## Substitution energy and density of states near the Fermi level for a set of point defects in crystals that contain tin

The following table collects the calculated substitution energy and density of states near the Fermi level of 10 point defects in crystals that contain tin. The calculations were carried out in Quantum ESPRESSO 7.5 at the PBE level.

```
crystal     crystal structure                      defect  substitution energy (eV)  DOS within 0.4 eV of the Fermi level (states/eV per atom)
MgSnN2                  P-6m2   S-doped, cell of 32 atoms                     -0.52                                                        0.0
Si2GeSn                   R3m   C-doped, cell of 28 atoms                      1.00                                                        0.1
CdSn5O6                  Pmm2  Bi-doped, cell of 24 atoms                      0.84                                                        0.1
Ge2Sn                    P3m1   P-doped, cell of 24 atoms                      0.36                                                        0.1
Si4Ge5Sn2C                 Cm  Bi-doped, cell of 24 atoms                      0.89                                                        0.2
SiGe2Sn                  P3m1  Ta-doped, cell of 36 atoms                      2.19                                                        0.2
SnP                     P-3m1  Bi-doped, cell of 36 atoms                      0.56                                                        0.2
Rb4Au7Sn2                R-3m   K-doped, cell of 26 atoms                      0.04                                                        0.3
AuSn                NiAs type  Cd-doped, cell of 32 atoms                      0.11                                                        0.3
GaPt6Sn                P4/mmm  As-doped, cell of 32 atoms                      1.27                                                        0.4
```

With respect to the substitution energy, the extremes are Ta-doped SiGe2Sn at 2.19 eV and S-doped MgSnN2 at -0.52 eV. A relation between the density of states near the Fermi level and the substitution energy is not apparent from these data. Averaged over the 3 crystals that contain silicon, the substitution energy is 1.36 eV, compared with 0.38 eV for the others. All defects considered are neutral. Their energies are given for exchange of atoms with the pure elements.